Values of minimum direct gaps across crystals of four elements

This table holds the minimum direct gaps for 9 crystals of four elements. None of it is measured: the numbers were computed with LDA, using SIESTA. We did not relax the structures again here. They come from an earlier relaxation with r2SCAN. Keep in mind that the mean atomic mass is fixed by the formula and is not an output of the calculations.

\begin{tabular}{lrrr}
\hline
crystal & structure & minimum direct gap (eV) & mean atomic mass (u) \\
\hline
MgZn2Cd3O6 & P31m & 0.291 & 49 \\
InGaZnO4 & R3m & 1.333 & 45 \\
Zn4AlInO7 & P6\_3/mmc & 1.437 & 40 \\
ScTaPb2O6 & P4/mmm & 1.930 & 74 \\
SrCaTi2O6 & P4/mmm & 2.049 & 32 \\
Sc2AlBiO6 & R3 & 2.579 & 42 \\
NaHSeO4 & P2\_1/c & 3.554 & 24 \\
KNa2AsO4 & I-42m & 3.808 & 28 \\
Rb2NaAlF6 & Fm-3m & 6.837 & 33 \\
\hline
\end{tabular}

Of all the entries, Rb2NaAlF6 has the largest minimum direct gap, at 6.837 eV, and MgZn2Cd3O6 has the smallest, at 0.291 eV. If you sort by mean atomic mass, you will see the minimum direct gap fall as the mean atomic mass rises for most of the crystals, though not for every one.

For ScTaPb2O6 and InGaZnO4 the rule breaks down. The mean atomic mass is 74 u for ScTaPb2O6 and 45 u for InGaZnO4, while the minimum direct gap is 1.930 eV for ScTaPb2O6 and 1.333 eV for InGaZnO4, so the minimum direct gap of ScTaPb2O6 is larger. Averaged over the 3 crystals that contain sodium, the minimum direct gap is 4.733 eV, compared with 1.603 eV for the remaining ones.